Calculations with MACE-MPA-0 in MACE gave the volume per atom and formation energy shown here. The set covers 11 crystals of space group P321 that contain oxygen. The mean atomic mass was not computed in these runs. It is set by the composition. These results say nothing about whether each crystal can be made. Some of the crystals are only known on paper.

\begin{tabular}{lrrr}
\hline
crystal & volume per atom (Å³) & formation energy (eV/atom) & mean atomic mass (u) \\
\hline
SiCO4 & 11.7 & -1.7883 & 17.35 \\
CaCO3 & 12.7 & -2.4517 & 20.02 \\
SnCO4 & 14.5 & -0.8731 & 32.45 \\
Ba3Zn3P2TeO14 & 15.0 & -2.3709 & 44.42 \\
Zr3Hf3O2 & 17.7 & -1.4425 & 105.14 \\
Si2GeSnO8 & 18.8 & -2.2855 & 31.29 \\
TiSiO4 & 19.1 & -3.0475 & 23.32 \\
ZrTiSi2O8 & 19.9 & -3.0522 & 26.94 \\
TiGeO4 & 20.2 & -2.4654 & 30.75 \\
ZrSiO4 & 20.8 & -3.0523 & 30.55 \\
HfGeO4 & 22.6 & -2.5764 & 52.52 \\
\hline
\end{tabular}

The volume per atom is largest for HfGeO4 and smallest for SiCO4. The two values are 22.6 Å³ and 11.7 Å³. In most cases, where the formation energy is higher, the volume per atom is smaller. Zr3Hf3O2 goes against this. Its formation energy is higher than that of CaCO3 (-1.4425 eV/atom against -2.4517 eV/atom). Yet its volume per atom is larger (17.7 Å³ against 12.7 Å³). Mean volume per atom: 13.0 Å³ for the 3 crystals that contain carbon, 19.3 Å³ for the others.